### Calculated mean nearest-neighbour distance, band gap and formation energy for crystals of three elements

For 14 crystals of three elements, the mean nearest-neighbour distance, band gap and formation energy were calculated with PBE in CP2K. The results are listed in the table below. As is usual for PBE, the calculated band gaps tend to lie below measured values.

```
crystal   structure  mean nearest-neighbour distance (Å)  band gap (eV)  formation energy (eV/atom)
CaCdF4         Pmmn                                2.385          4.117                      -3.044
K2ICl          R-3m                                3.331          3.728                      -1.790
NaLi3O2       Pn-3m                                2.165          3.570                      -1.531
TiC2O6         C222                                1.435          2.666                      -1.435
AlSbO4       P6_3mc                                1.765          2.280                      -1.603
Ba2ZnS3        Pnma                                2.653          2.125                      -1.720
Pb7Se5S2       Immm                                3.053          0.443                      -0.564
KNbSe3          R3m                                2.658          0.159                      -0.799
FeCuSi4        R-3m                                2.317          0.000                      -0.051
Li2SnPb     Heusler                                3.073          0.000                      -0.282
TaNiH          Amm2                                1.825          0.000                      -0.023
GaSb3N4       P-43m                                2.148          0.000                       0.800
ZrNbO4        P-4m2                                2.061          0.000                      -2.829
Nb4VN5         R-3m                                2.174          0.000                      -1.023
```

The 3 crystals that contain niobium have a mean band gap of 0.053 eV. For the others the mean is 1.721 eV. There is a general tendency for the formation energy to be lower where the band gap is larger. TiC2O6 and ZrNbO4 run against this tendency. Although the band gap of TiC2O6 is larger, 2.666 eV as against 0.000 eV, its formation energy (-1.435 eV/atom) is higher than that of ZrNbO4 (-2.829 eV/atom).